Listed: change in volume per atom, substitution energy and distance to the site's neighbours of 12 silver-doped crystals, computed with PET-MAD-S 1.6 in UPET 0.3.1.

```
crystal    crystal structure                                                                 defect  change in volume (%)  substitution energy (eV)  mean distance to neighbours (Å)
Mg2Sc               P6_3/mmc                                             Ag-doped, cell of 24 atoms                -1.696                    -0.042                            3.170
In                       bcc                                             Ag-doped, cell of 32 atoms                -1.275                     0.198                            3.024
LiHg3               P6_3/mmc   Ag-doped, +1.2% biaxial strain in the (0001) plane, cell of 24 atoms                 0.015                     1.159                            3.116
Mg4P2Se               P4/mmm                                             Ag-doped, cell of 28 atoms                 0.188                     1.356                            2.753
SrAuSi3                 I4mm                                             Ag-doped, cell of 25 atoms                 0.286                     0.942                            2.570
ThAl2Au2              P4/nmm                                             Ag-doped, cell of 30 atoms                 0.356                     1.197                            2.598
TaCo2Ir               P4/mmm                                             Ag-doped, cell of 32 atoms                 0.402                     2.122                            2.660
YIr2             cubic Laves                                             Ag-doped, cell of 24 atoms                 0.614                     1.236                            2.713
Ge3TeSeS                  Cm  Ag-doped, −1.5% biaxial strain in the (11-20) plane, cell of 24 atoms                 1.191                    -0.327                            2.914
WN                   WC type                                             Ag-doped, cell of 36 atoms                 1.595                     0.714                            2.375
Ba2CuHgO4             P4/mmm                                             Ag-doped, cell of 32 atoms                 2.590                     1.290                            2.087
Ti4O5                   I4/m                                             Ag-doped, cell of 36 atoms                 2.868                     4.239                            2.326
```

A larger distance to the site's neighbours mostly goes with a smaller change in volume per atom here. The trend is not followed by Ag-doped Ge3TeSeS and Ag-doped SrAuSi3. The distance to the site's neighbours of Ag-doped Ge3TeSeS is larger (2.914 Å, against 2.570 Å for Ag-doped SrAuSi3), while the change in volume per atom of Ag-doped Ge3TeSeS, at 1.191 %, is larger than the 0.286 % of Ag-doped SrAuSi3. The change in volume per atom ranges from -1.696 % for Ag-doped Mg2Sc to 2.868 % for Ag-doped Ti4O5.

Only neutral defects are treated, and their energies refer to atoms exchanged with the pure elements.